# Calculated mean nearest-neighbour distance and density of crystals of space group Fmm2

UPET was used with PET-OMAD-S to calculate the mean nearest-neighbour distance and density of the 9 crystals of space group Fmm2 tabulated below. Please note that the mean atomic mass is fixed by the formula alone and is not one of the calculated quantities.

| crystal | mean atomic mass (u) | mean nearest-neighbour distance (Å) | density (g/cm³) |
|---|---|---|---|
| Ba4Mg2In2Si3Ge | 82 | 2.9448 | 4.6 |
| Ga2Tl2Te3Se | 126 | 2.7442 | 7.3 |
| Al2In2Sb3As | 90 | 2.6017 | 5.0 |
| W2MoSi5Ge | 75 | 2.5933 | 9.2 |
| Zn2SnPbSb2As2 | 106 | 2.5663 | 6.2 |
| Si3Pb | 73 | 2.4297 | 4.7 |
| Si3Sn | 51 | 2.4172 | 3.4 |
| Si3Ge | 39 | 2.3593 | 3.0 |
| Si3C | 24 | 1.9325 | 2.6 |

Sorting the table by mean nearest-neighbour distance shows that the mean atomic mass is mostly higher where the mean nearest-neighbour distance is larger, though not in every case. Ba4Mg2In2Si3Ge and Zn2SnPbSb2As2 go against this tendency. The mean nearest-neighbour distance of Ba4Mg2In2Si3Ge is larger (2.9448 Å compared with 2.5663 Å), but its mean atomic mass, at 82 u, is lower than the 106 u of Zn2SnPbSb2As2.